How crystals of space group Fm-3m that contain niobium compare in elastic constant C44 and lattice parameter a

Here are 12 crystals of space group Fm-3m that contain niobium, each with its elastic constant C44 and lattice parameter a. The numbers come from calculations with SevenNet-l3i5, run in SevenNet.

```
crystal	C44 (GPa)	a (Å)
Ca2NbAlO6	92.0	7.761
NbAlPb2O6	90.4	7.941
K2NbSbO6	87.8	8.065
Ba2TiNbO6	81.3	8.192
NbW3	80.5	6.441
Na2TaNbO6	66.6	7.992
Ba2NbRuO6	64.5	8.222
K2NbBiO6	64.5	8.293
Ba2ZrNbO6	60.3	8.408
TaNbAg2O6	52.2	8.021
NaNb2BiO6	29.0	8.110
Ta3Nb	10.8	6.644
```

The elastic constant C44 and the lattice parameter a do not follow each other in any obvious way. The 3 crystals that contain barium have a mean lattice parameter a of 8.274 Å. The others average 7.696 Å. At the top of the lattice parameter a scale sits Ba2ZrNbO6, with 8.408 Å. At the bottom sits NbW3, with 6.441 Å.